**A table of refractive index and static permittivity for crystals that contain sulfur**

In this example, VASP and PBEsol were used to calculate the refractive index and static permittivity for 9 crystals that contain sulfur, and the results are collected in the table below.

\begin{tabular}{lrrr}
\hline
crystal & structure & long-wavelength refractive index & static relative permittivity \\
\hline
CsRbS3 & Cmc2\_1 & 2.024 & 7.29 \\
Mg2SeS & P6\_3mc & 2.107 & 7.05 \\
CsInS2 & I4/mcm & 2.203 & 8.28 \\
La2MgS4 & spinel & 2.348 & 15.02 \\
Zn2BeSeS2 & P3m1 & 2.486 & 9.08 \\
In2S3 & Cc & 2.495 & 11.45 \\
Zn4SeS3 & P3m1 & 2.520 & 9.27 \\
Al2CS & P3m1 & 2.690 & 11.59 \\
LiInS2 & I4\_1/amd & 2.818 & 34.37 \\
\hline
\end{tabular}

As a general pattern, the refractive index tends to be higher where the static permittivity is higher. Some crystals may not follow it. Exceptions do occur, such as La2MgS4 compared with Zn4SeS3. With 15.02 against 9.27, La2MgS4 has the higher static permittivity, but its refractive index (2.348) is lower than that of Zn4SeS3 (2.520).